The table lists the density and minimum direct gap of 13 crystals of space group P4mm, which we calculate with r2SCAN in GPAW. The formula fixes the mean atomic mass, so this column is not a calculated result.

```
crystal     density (g/cm³)  minimum direct gap (eV)  mean atomic mass (u)
TiSnPb2O6             8.493                      2.8                 67.70
ScAl2InN4             5.407                      1.2                 33.72
HfSnPb2O6             9.604                      3.1                 80.76
KNaHI                 2.476                      4.3                 47.50
CsNaHI                3.164                      3.8                 70.95
CaHfPb2O6             8.258                      2.2                 72.90
TiPbSe3               5.742                      0.5                 98.40
Li2Cu2TeSe            5.444                      1.2                 57.92
SnPbCl2F2             6.015                      3.5                 72.47
Rb2Cu2TeSe            5.140                      0.8                 84.10
K2Ag2TeSe             4.920                      1.1                 83.42
ZrSnO3                5.942                      2.4                 51.59
ZnSn2Pb3S6            6.210                      0.4                 93.06
```

In this table the mean atomic mass and the density show no clear relation. HfSnPb2O6 gives the highest density, 9.604 g/cm³. At the other end, KNaHI gives 2.476 g/cm³.